We consider 11 films that contain tantalum. Their work function and density of states near the Fermi level were calculated with CP2K at the rev-vdW-DF2 level and are listed below. Before the present calculations, all structures were relaxed with r2SCAN.

| crystal | crystal structure | film | work function (eV) | DOS within 0.2 eV of the Fermi level (states/eV per atom) |
|---|---|---|---|---|
| Ta5RuW4(110) | P4/mmm | 6.8 Å | 5.1 | 1.02 |
| TaW(010) | P2/m | 15.9 Å | 4.9 | 0.83 |
| TaWN2(11-20) | P-6m2 | 7.2 Å | 4.8 | 0.43 |
| Ta3Si5Ge(001) | C2 | 13.2 Å | 4.7 | 0.55 |
| TaNbCN(11-20) | P3m1 | 7.4 Å | 4.5 | 0.63 |
| TiTaSi2Ge2(100) | C2 | 6.4 Å | 4.5 | 0.54 |
| TaC(110) | zinc blende | 5.1 Å | 4.3 | 0.26 |
| TaWMo(100) | Fmm2 | 4.8 Å | 4.2 | 1.39 |
| TaNbC(11-20) | P3m1 | 4.7 Å | 3.8 | 0.88 |
| HfTaNbC3(010) | Imm2 | 4.5 Å | 3.4 | 0.40 |
| Ta2CN(110) | Cmc2_1 | 4.1 Å | 3.3 | 0.70 |

No clear connection between the work function and the density of states near the Fermi level can be seen among these crystals. Of the crystals listed, Ta5RuW4(110) has the largest work function, 5.1 eV, and Ta2CN(110) the smallest, 3.3 eV.